For 10 crystals of two elements, the density, density of states near the Fermi level and mean nearest-neighbour distance were calculated with PW91, using SIESTA 5.4.2, and the results are collected in the following table.

<table>
<tr><th>crystal</th><th>structure</th><th>density (g/cm³)</th><th>DOS within 0.2 eV of the Fermi level (states/eV per atom)</th><th>mean nearest-neighbour distance (Å)</th></tr>
<tr><td>TaAg3</td><td>Cu3Au type</td><td>11.7</td><td>1.9</td><td>2.939</td></tr>
<tr><td>Cd2Au3</td><td>C2/m</td><td>14.2</td><td>0.3</td><td>2.934</td></tr>
<tr><td>LaPt5</td><td>P6/mmm</td><td>16.2</td><td>0.7</td><td>2.792</td></tr>
<tr><td>Re7W</td><td>Pmmm</td><td>20.3</td><td>0.8</td><td>2.758</td></tr>
<tr><td>HfSi</td><td>Cmmm</td><td>9.6</td><td>0.5</td><td>2.719</td></tr>
<tr><td>Li5Zn2</td><td>R-3m</td><td>2.5</td><td>0.4</td><td>2.693</td></tr>
<tr><td>Fe2Ni</td><td>CdI2 type</td><td>8.2</td><td>1.0</td><td>2.516</td></tr>
<tr><td>Fe2Ni</td><td>I4/mmm</td><td>8.2</td><td>0.8</td><td>2.510</td></tr>
<tr><td>CoAs</td><td>NiAs type</td><td>7.9</td><td>0.7</td><td>2.424</td></tr>
<tr><td>NbC</td><td>rock salt</td><td>7.7</td><td>0.4</td><td>2.246</td></tr>
</table>

- TaAg3 shows the largest mean nearest-neighbour distance in the table (2.939 Å), while the smallest belongs to NbC (2.246 Å).
- On the whole, the crystals with the larger mean nearest-neighbour distance are also those with the higher density.
- Compare TaAg3 with Re7W. The mean nearest-neighbour distance is larger for TaAg3 (2.939 Å, against 2.758 Å), while the density of TaAg3 is lower (11.7 g/cm³, against 20.3 g/cm³).